## The maximum shift of a host atom, defect formation energy and gap between filled and empty levels of point defects in crystals that contain sulfur

The following table presents calculated values of the maximum shift of a host atom, defect formation energy and gap between filled and empty levels for 10 point defects in crystals that contain sulfur. The calculations were performed in VASP with r2SCAN+D3(BJ).

| crystal | crystal structure | defect | max. shift of a host atom (Å) | defect formation energy (eV) | gap between filled and empty levels (eV) |
|---|---|---|---|---|---|
| ZrTiSeS3 | P3m1 | Zr vacancy, cell of 23 atoms | 0.90 | 7.3 | 0.5 |
| Ga4Se3S | P3m1 | S vacancy, cell of 31 atoms | 0.11 | 3.7 | 0.5 |
| BiSI | Pnma | I-on-Bi antisite, cell of 24 atoms | 0.47 | 2.9 | 1.3 |
| Mo2Se3S | Imm2 | Mo vacancy (next to 2 S and 4 Se), cell of 23 atoms | 0.17 | 6.1 | 0.0 |
| Hf2Pt2SeS7 | Cm | Hf interstitial, cell of 25 atoms | 1.80 | -2.5 | 0.4 |
| W2TeSe2S | P3m1 | Te-on-Se antisite (site 1 of 2), cell of 24 atoms | 0.05 | 0.9 | 0.6 |
| W2MoTeS5 | Cm | S vacancy (site 1 of 5), cell of 26 atoms | 0.08 | 3.2 | 0.4 |
| HfSnSeS3 | P3m1 | S-on-Sn antisite, cell of 24 atoms | 0.40 | 3.2 | 0.8 |
| Mo4TeSeS6 | Cm | Mo vacancy (site 4 of 4), cell of 23 atoms | 0.48 | 5.1 | 0.0 |
| Sn4Se7S | Pm | S-on-Sn antisite (site 3 of 4), cell of 24 atoms | 0.17 | 2.8 | 0.9 |

Of the crystals in the table, the Hf interstitial in Hf2Pt2SeS7 has the largest maximum shift of a host atom (1.80 Å) and the Te-on-Se antisite in W2TeSe2S the smallest (0.05 Å). Within this table, the defect formation energy and the maximum shift of a host atom show no clear relation to each other. Energies are reported for neutral defects, the atoms being exchanged with the pure elements.